## A table of ionisation energy, band gap and electron affinity for films with (001) faces that contain silicon

Here we look at 10 films with (001) faces that contain silicon. For each one, the table gives the ionisation energy, band gap and electron affinity, calculated with PBEsol using the unnamed plane-wave code.

```
crystal	crystal structure	film	ionisation energy (eV)	band gap (eV)	electron affinity (eV)
Si(001)	diamond	6.8 Å, H-capped	5.2	1.6	3.7
SiO2(001)	P4_12_12	15.8 Å	8.1	3.8	4.3
Zr5Si5S4O16(001)	–	13 Å, S at the surface	6.0	1.3	4.6
Sr3SiO(001)	Pnma	10.6 Å	1.9	0.2	1.7
KAgSiO3(001)	C2/c	10.0 Å	4.0	2.1	1.8
ZrSiO4(001)	–	13 Å, O at the surface	7.4	4.1	3.3
Al2Ga2SiO8(001)	C2/m	22.4 Å	6.6	1.8	4.8
Zr5Si5Se4O16(001)	–	13 Å, Se at the surface	4.8	0.4	4.4
SiGe(001)	C2/c	7.2 Å, H-capped	4.5	0.9	3.6
TiSiO4(001)	P2_1	4.8 Å	6.3	1.0	5.3
```

Comparing any two crystals in the table, the one with the larger band gap will usually have the higher ionisation energy too. This is a general pattern rather than a rule without exceptions. KAgSiO3(001) does not follow this pattern. Its band gap of 2.1 eV is larger than the 1.0 eV of TiSiO4(001), yet its ionisation energy, 4.0 eV, is lower than that of TiSiO4(001) (6.3 eV). The crystal with the highest ionisation energy is SiO2(001) (8.1 eV), and the one with the lowest ionisation energy is Sr3SiO(001) (1.9 eV).